These are my LDA results from VASP 6.6.1 for 6 crystals of space group I4/m that contain oxygen, listing the maximum atomic spin moment, lattice parameter a and degree of spin polarisation near the Fermi level of each.

```
crystal    max. spin moment of an atom (μB)  a (Å)  degree of spin polarisation (%)
MnAlBi2O6                              3.36  5.207                             56.7
Sr2RuPbO6                              1.48  5.620                             81.0
Sr2HfRuO6                              1.33  5.564                             57.2
AlFeBi2O6                              0.86  5.239                             98.2
AlRuBi2O6                              0.61  5.341                             55.7
Sr2CuWO6                               0.43  5.308                             19.7
```

Sr2RuPbO6 has the largest lattice parameter a in the table at 5.620 Å, and MnAlBi2O6 has the smallest lattice parameter a at 5.207 Å. I can't see any clear relation between the lattice parameter a and the degree of spin polarisation near the Fermi level in this table. I get a mean lattice parameter a of 5.508 Å for the 3 crystals that contain ruthenium and 5.251 Å for all others.